**Calculated volumes per atom for crystals of two elements**

For 13 crystals of two elements we have calculated the volumes per atom with MACE-MPA-0+D3(BJ), and the runs were done in MACE. The results are tabulated below. Unlike the other columns, the mean atomic mass is not a computed quantity but follows from the formula.

```
crystal    structure  mean atomic mass (u)  volume per atom (Å³)
Na3Bi       P6_3/mmc                 69.49                29.649
SiC           P6_3mc                 20.05                10.345
SnSe2         P6_3mc                 92.22                25.954
TeO3            R-3c                 43.90                11.806
Ga2O3           Cmcm                 37.49                 9.365
Te3O4           Pmmm                 63.83                21.860
AlP         wurtzite                 28.98                20.235
TlO           I4/mmm                110.19                20.683
ScN        rock salt                 29.48                11.209
ZrS3          P2_1/m                 46.85                20.739
In2S3       I4_1/amd                 65.16                23.601
BiBr            C2/m                144.44                35.566
ZnTe     zinc blende                 96.49                28.631
```

On the whole, crystals with a higher mean atomic mass also have a larger volume per atom. The tendency is not without exceptions. TlO goes against this: its mean atomic mass is higher than that of Na3Bi (110.19 u against 69.49 u), yet its volume per atom is smaller (20.683 Å³ against 29.649 Å³). For volume per atom, the extremes are BiBr at 35.566 Å³ and Ga2O3 at 9.365 Å³, the former being the largest and the latter the smallest in the set.